Using VASP 6.6.1, the Poisson's ratio, Young's modulus, Debye temperature and mean nearest-neighbour distance of 8 crystals of four elements were calculated with PBEsol. The results are set out in the table below.

```
crystal              Poisson's ratio  Young's modulus (GPa)  elastic Debye temperature (K)  mean nearest-neighbour distance (Å)
CsSrBr2Cl (Pm)                 0.329                   17.6                         134.84                                3.044
Cs2Rb2Br2O (I4/mmm)            0.317                   15.2                         122.73                                2.933
TaCoRhRu (Pmmm)                0.280                  381.6                         459.98                                2.655
In2AgAsSe2 (I-4m2)             0.356                   47.0                         193.11                                2.613
NiRuSiGe (Pmn2_1)              0.278                  260.2                         495.09                                2.359
NbCu3Se3S (R3m)                0.242                   64.2                         261.18                                2.353
Na3In2CoO6 (C2/m)              0.263                  156.7                         494.10                                2.096
TiSiPb2O6 (P4/mmm)             0.262                  281.6                         529.74                                2.014
```

No crystal in the table exceeds CsSrBr2Cl in mean nearest-neighbour distance, which reaches 3.044 Å there, and none falls below TiSiPb2O6, at 2.014 Å. There is a tendency for mean nearest-neighbour distance and Debye temperature to run in opposite directions: a larger mean nearest-neighbour distance generally comes with a lower Debye temperature. Not every pair fits, however. For CsSrBr2Cl and Cs2Rb2Br2O the mean nearest-neighbour distance is 3.044 Å and 2.933 Å, and the Debye temperature is 134.84 K and 122.73 K, so the larger mean nearest-neighbour distance here goes with the higher Debye temperature. With a mean nearest-neighbour distance of 2.359 Å, NiRuSiGe is very close to NbCu3Se3S, at 2.353 Å. The Debye temperature is another matter: 495.09 K for NiRuSiGe, 261.18 K for NbCu3Se3S.